# Results for crystals of space group C2/c: net spin moment per atom and volume per atom

For 6 crystals of space group C2/c, the table lists net spin moment per atom and volume per atom. These are calculated values, obtained with PBE+U in VASP 6.6.1. It is worth keeping in mind that some of these crystals exist only on paper, and calculations of this sort don't reveal which can be made.

```
crystal     net moment per atom (μB)  volume per atom (Å³)
Na2Mn3WO8                      0.929                  13.1
Rb3Mn2O2F7                     0.429                  17.2
SrVSiO5                        0.125                  12.4
Rb2Mn2FeO4                     0.000                  17.0
NaFeBO3                        0.000                  10.9
BaMnCuF7                       0.000                  14.4
```

With a volume per atom of 17.2 Å³, Rb3Mn2O2F7 is very close to Rb2Mn2FeO4 at 17.0 Å³. Their net spin moment per atom is another matter, at 0.429 μB and 0.000 μB respectively. There is no obvious link between the volume per atom and the net spin moment per atom here.